### Crystals that contain palladium and their calculated volume per atom and minimum optical phonon frequency

We calculated the volume per atom and minimum optical phonon frequency of 8 crystals that contain palladium with PBEsol as implemented in the unnamed plane-wave code, and the table that follows reports the values obtained. No calculation was needed for the mean atomic mass, which is obtained directly from the chemical formula.

| crystal | volume per atom (Å³) | min. optical phonon at Γ (cm⁻¹) | mean atomic mass (u) |
|---|---|---|---|
| In7Au4Pd (P-43m) | 22.443 | 14.4 | 141.5 |
| Cs2PdI6 (Fm-3m) | 38.738 | 31.3 | 126.0 |
| TlPd5Se (P4/mmm) | 16.398 | 85.4 | 116.5 |
| AlPd7 (I4/mmm) | 14.369 | 102.0 | 96.5 |
| CoPd3Si8 (Pm-3m) | 14.831 | 103.0 | 50.2 |
| Ti2PdSi2 (P4/mbm) | 14.481 | 111.1 | 51.7 |
| PdPtW (Imm2) | 14.776 | 118.9 | 161.8 |
| Li2PdO2 (Immm) | 10.225 | 216.8 | 30.5 |

The calculated minimum optical phonon frequency reaches its largest value for Li2PdO2, namely 216.8 cm⁻¹, and its smallest for In7Au4Pd, namely 14.4 cm⁻¹. Crystals with a higher minimum optical phonon frequency tend to have a smaller volume per atom, although the trend is not strict. An exception to the trend appears when PdPtW is compared with AlPd7. The minimum optical phonon frequency of PdPtW, 118.9 cm⁻¹, is higher than that of AlPd7, 102.0 cm⁻¹, and still its volume per atom is larger, 14.776 Å³ against 14.369 Å³.